Unnamed-code calculations with r2SCAN provided the density, formation energy and volume per atom of the 14 crystals that contain bismuth in the table. The mean atomic mass is determined by the formula and requires no calculation.

```
crystal              mean atomic mass (u)  density (g/cm³)  formation energy (eV/atom)  volume per atom (Å³)
TaGaCd2Bi4 (Pmm2)                     164              7.7                       0.359                  35.2
ZnAlCu12Bi2 (P-6m2)                    80              9.5                       0.119                  13.9
CuAuSnBi (P3m1)                       147             11.0                       0.002                  22.2
In4BiSbP2 (Cm)                        106              5.7                      -0.187                  31.0
Pb4Bi2O (I4/mmm)                      180             10.2                      -0.258                  29.5
Ca3TiBi2C (P-6m2)                      85              5.5                      -0.328                  26.0
Rb3Bi (Fm-3m)                         116              4.2                      -0.468                  45.6
BaAgBi (P6_3/mmc)                     151              7.5                      -0.793                  33.5
Eu3BiP (P-6m2)                        139              5.8                      -0.929                  39.8
InBiO3 (R3c)                           74              8.5                      -1.535                  14.5
NbBi2O6 (Pbca)                         67              8.2                      -1.798                  13.7
Sr2TiBiO6 (P4/mmm)                     53              6.3                      -2.585                  13.9
CsRbBi2F8 (P2/m)                       66              5.7                      -2.735                  19.1
Y3BiSe2O4 (Amm2)                       70              6.5                      -2.801                  17.8
```

The largest and smallest values of the volume per atom are those of Rb3Bi (45.6 Å³) and NbBi2O6 (13.7 Å³). A higher mean atomic mass tends to accompany a larger volume per atom, though not in every case. Pb4Bi2O departs from this tendency: its mean atomic mass is higher than that of Rb3Bi (180 u against 116 u), yet its volume per atom is smaller (29.5 Å³ against 45.6 Å³).